Using r2SCAN as implemented in VASP, we computed the density of states near the Fermi level, mean nearest-neighbour distance, surface energy and work function of 9 films with (100) faces. The table below summarizes these values.

```json
[
  {"crystal": "HfNi2Si2(100)", "crystal structure": "I4/mmm", "film": "5.6 Å", "DOS within 0.2 eV of the Fermi level (states/eV per atom)": 0.693, "mean nearest-neighbour distance (Å)": 2.324, "surface energy (J/m²)": 2.4, "work function (eV)": 4.646},
  {"crystal": "Cu5Pt(100)", "crystal structure": "C2/m", "film": "10.5 Å", "DOS within 0.2 eV of the Fermi level (states/eV per atom)": 0.357, "mean nearest-neighbour distance (Å)": 2.485, "surface energy (J/m²)": 1.7, "work function (eV)": 4.516},
  {"crystal": "Mo2SiC(100)", "crystal structure": "Pmn2_1", "film": "6.0 Å", "DOS within 0.2 eV of the Fermi level (states/eV per atom)": 0.422, "mean nearest-neighbour distance (Å)": 2.089, "surface energy (J/m²)": 2.6, "work function (eV)": 4.476},
  {"crystal": "Nb2CN(100)", "crystal structure": "Imm2", "film": "7.4 Å", "DOS within 0.2 eV of the Fermi level (states/eV per atom)": 0.654, "mean nearest-neighbour distance (Å)": 2.134, "surface energy (J/m²)": 2.9, "work function (eV)": 4.027},
  {"crystal": "TiSi(100)", "crystal structure": "Cmmm", "film": "3.6 Å", "DOS within 0.2 eV of the Fermi level (states/eV per atom)": 0.942, "mean nearest-neighbour distance (Å)": 2.665, "surface energy (J/m²)": 1.7, "work function (eV)": 3.763},
  {"crystal": "TiAl(100)", "crystal structure": "P4/nmm", "film": "5.6 Å", "DOS within 0.2 eV of the Fermi level (states/eV per atom)": 0.709, "mean nearest-neighbour distance (Å)": 2.697, "surface energy (J/m²)": 1.6, "work function (eV)": 3.584},
  {"crystal": "KLaNb2O6(100)", "crystal structure": "I-42m", "film": "11.3 Å", "DOS within 0.2 eV of the Fermi level (states/eV per atom)": 0.357, "mean nearest-neighbour distance (Å)": 2.091, "surface energy (J/m²)": 1.3, "work function (eV)": 2.799},
  {"crystal": "Ti5VN6(100)", "crystal structure": "C2/m", "film": "6.3 Å", "DOS within 0.2 eV of the Fermi level (states/eV per atom)": 0.422, "mean nearest-neighbour distance (Å)": 2.044, "surface energy (J/m²)": 1.3, "work function (eV)": 2.766},
  {"crystal": "Ba2Bi(100)", "crystal structure": "I4/mmm", "film": "7.8 Å", "DOS within 0.2 eV of the Fermi level (states/eV per atom)": 0.751, "mean nearest-neighbour distance (Å)": 3.585, "surface energy (J/m²)": 0.5, "work function (eV)": 2.589}
]
```

Crystals with a higher surface energy tend to have a larger work function as well. The trend does not hold for Nb2CN(100) and HfNi2Si2(100). Although the surface energy of Nb2CN(100), 2.9 J/m², is higher than that of HfNi2Si2(100), 2.4 J/m², its work function is smaller, at 4.027 eV against 4.646 eV. Among these crystals, Nb2CN(100) has the highest surface energy at 2.9 J/m², while Ba2Bi(100) has the lowest at 0.5 J/m².